### Calculated longitudinal speed of sound and minimum optical phonon frequency for crystals that contain titanium

Using the unnamed code, the longitudinal speed of sound and minimum optical phonon frequency of the 6 crystals that contain titanium collected in this table were computed with HISS.

```
crystal    structure  longitudinal speed of sound (km/s)  min. optical phonon at Γ (cm⁻¹)
TiAlAg2       P4/mmm                               4.464                               83
TiAlPt2       P4/mmm                               5.153                               83
TiMnIrGe       F-43m                               6.255                              209
HfTi2C3         Immm                               8.348                              211
Ti2SiGeO8      I-4m2                               9.200                              117
Ti2VC3          Immm                              10.831                              233
```

Crystals with a higher minimum optical phonon frequency tend to have a higher longitudinal speed of sound as well. Compared with Ti2SiGeO8, TiMnIrGe has a higher minimum optical phonon frequency (209 cm⁻¹ vs. 117 cm⁻¹) and still a lower longitudinal speed of sound (6.255 km/s vs. 9.200 km/s), contrary to the trend.